### Computed effective electron mass and minimum direct gap across crystals of space group Immm

Below are the effective electron mass and minimum direct gap for 8 crystals of space group Immm, calculated with PBE as implemented in GPAW 26.7.0. The geometries used here come from an earlier relaxation with PBEsol. The mean atomic mass is included for reference and follows from the formula, not from any calculation.

```
crystal    electron mass (mₑ)  mean atomic mass (u)  minimum direct gap (eV)
Na5Br2Cl3               0.360                 38.11                      4.4
Si3SnO8                 0.342                 27.58                      3.3
Hf3SnO8                 0.494                 65.18                      2.6
Si2GeSnO8               0.308                 31.29                      2.5
SiGe3O8                 0.282                 31.16                      2.3
Hf2GeSnO8               0.342                 56.36                      2.1
SiGeSn2O8               0.230                 38.84                      1.5
Ag5Br2Cl3               0.232                 80.55                      0.9
```

As a rough rule in this table, the effective electron mass is larger for crystals whose minimum direct gap is larger, although not every pair follows it. One pair that goes against the trend is Si2GeSnO8 and Hf2GeSnO8. The minimum direct gap is 2.5 eV for Si2GeSnO8 and 2.1 eV for Hf2GeSnO8, while the effective electron mass is 0.308 mₑ and 0.342 mₑ, so the effective electron mass of Si2GeSnO8 is smaller despite its larger minimum direct gap.